Each row of the table is one of 9 crystals with the rock-salt structure, and the columns give its band gap, density and lattice parameter a. The numbers were calculated in SIESTA 5.4.2 with PBE+SOC.

\begin{tabular}{lrrr}
\hline
crystal & band gap (eV) & density (g/cm³) & a (Å) \\
\hline
CdTe & 0.000 & 7.05 & 6.0926 \\
HgTe & 0.000 & 9.85 & 6.0482 \\
CaSe & 2.146 & 3.72 & 5.9672 \\
ScSb & 0.000 & 5.38 & 5.9037 \\
CaS & 2.360 & 2.56 & 5.7184 \\
NaCl & 5.012 & 2.09 & 5.7093 \\
ScS & 0.000 & 3.59 & 5.2232 \\
NaH & 3.764 & 1.41 & 4.8398 \\
HfN & 0.000 & 13.62 & 4.5449 \\
\hline
\end{tabular}

The band gap and the density mostly move in opposite directions: a larger band gap usually comes with a lower density. Compare CaSe with ScS. Although CaSe has the larger band gap (2.146 eV, against 0.000 eV), its density of 3.72 g/cm³ is higher than the 3.59 g/cm³ of ScS.